We calculated the band gaps of 6 crystals that contain gallium with WC in GPAW and give the results in the table. These values rest on structures relaxed earlier with PBEsol. The mean atomic mass is not a calculated result. It follows directly from the formula. Band gaps calculated with WC are usually smaller than measured ones.

| crystal | band gap (eV) | mean atomic mass (u) |
|---|---|---|
| Y2GaP3 (P-6m2) | 0.000 | 56.74 |
| AlGaTe3 (Cm) | 0.221 | 95.90 |
| AlGa3In2N6 (P3m1) | 0.675 | 45.82 |
| Al4GaInP6 (Cm) | 1.489 | 39.86 |
| AlGa2N3 (I-4m2) | 2.492 | 34.74 |
| Al3GaO6 (R-3) | 4.717 | 24.67 |

The band gap ranges from 0.000 eV for Y2GaP3 up to 4.717 eV for Al3GaO6. In most cases a crystal whose mean atomic mass is higher than another's has a band gap that is smaller. AlGaTe3 and Y2GaP3 go the other way. Although the mean atomic mass of AlGaTe3 is higher (95.90 u versus 56.74 u), its band gap of 0.221 eV is larger than the 0.000 eV found for Y2GaP3.